The table lists density, formation energy and volume per atom for 11 crystals that contain cobalt, calculated with rVV10 in VASP. The mean atomic mass follows directly from the formula of each crystal and is not a result of the calculations.

```
crystal	density (g/cm³)	formation energy (eV/atom)	volume per atom (Å³)	mean atomic mass (u)
CoCuH4O4 (P-1)	3.85	-0.8926	8.220	19.05
CoNiSi (Pnma)	7.35	-0.4246	10.971	48.57
FeCo2 (P-3m1)	8.49	0.0439	11.330	57.90
CoPbH3 (Cmcm)	7.60	0.2424	11.757	53.83
VCoSi (Pnma)	6.28	-0.5206	12.161	45.99
TiCoSi (Pnma)	5.68	-0.7325	13.138	44.96
Ti3Co3Si2Ge (P-6)	6.21	-0.6554	13.353	49.91
CoSBr (Pmmn)	4.71	-0.5823	20.080	56.97
ZnCoSe2 (P-4m2)	5.36	-0.1931	21.879	70.56
TaCoTe2Se2 (P-6m2)	7.63	-0.3592	23.687	108.84
CdCoSe2 (P-4m2)	5.60	-0.0090	24.429	82.32
```

Where the mean atomic mass is higher, the volume per atom is mostly larger as well. Against the trend, FeCo2, although its mean atomic mass (57.90 u) is higher than that of TiCoSi (44.96 u), has a volume per atom of 11.330 Å³, which is smaller than the 13.138 Å³ of TiCoSi. Of all entries, CdCoSe2 has the largest volume per atom, 24.429 Å³, and CoCuH4O4 the smallest volume per atom, 8.220 Å³.